For 12 crystals that contain aluminium, we collect here the volume per atom and minimum optical phonon frequency as obtained from MACE-MPA-0 calculations carried out in MACE. The mean atomic mass is not a result of the calculations but follows directly from the chemical formula.

<table>
<tr><th>crystal</th><th>structure</th><th>volume per atom (Å³)</th><th>mean atomic mass (u)</th><th>min. optical phonon at Γ (cm⁻¹)</th></tr>
<tr><td>Al7CoCu4</td><td>Cmm2</td><td>14.2</td><td>42</td><td>-68.6</td></tr>
<tr><td>AlNiCuRu</td><td>F-43m</td><td>12.5</td><td>63</td><td>141.7</td></tr>
<tr><td>SrNbAl2O6</td><td>P-3m1</td><td>12.1</td><td>33</td><td>95.9</td></tr>
<tr><td>AlGa2Ag3O6</td><td>C2/m</td><td>12.2</td><td>49</td><td>90.6</td></tr>
<tr><td>AlRuBi2O6</td><td>R-3m</td><td>12.6</td><td>64</td><td>-173.9</td></tr>
<tr><td>Na3LiAl4O8</td><td>C2</td><td>12.6</td><td>19</td><td>72.3</td></tr>
<tr><td>YSc3Al2N6</td><td>Pmm2</td><td>11.1</td><td>30</td><td>-196.6</td></tr>
<tr><td>Sc6AlBiN8</td><td>Pmm2</td><td>11.8</td><td>39</td><td>-224.4</td></tr>
<tr><td>Li2AlGaO4</td><td>P-3m1</td><td>10.7</td><td>22</td><td>-207.4</td></tr>
<tr><td>Al8AsP7</td><td>R3</td><td>19.6</td><td>32</td><td>106.6</td></tr>
<tr><td>Al3CoRh</td><td>P3m1</td><td>14.7</td><td>49</td><td>168.1</td></tr>
<tr><td>AlGaBP3</td><td>Imm2</td><td>17.5</td><td>33</td><td>100.7</td></tr>
</table>

In most cases, a crystal with a higher minimum optical phonon frequency than another also has a larger volume per atom. Among the departures from this tendency is SrNbAl2O6. Its minimum optical phonon frequency of 95.9 cm⁻¹ exceeds the -173.9 cm⁻¹ of AlRuBi2O6, whereas its volume per atom (12.1 Å³) is smaller than the 12.6 Å³ found for AlRuBi2O6.

In the table of phonon frequencies, negative values stand for imaginary frequencies. An imaginary frequency means that the structure is not stable in this form.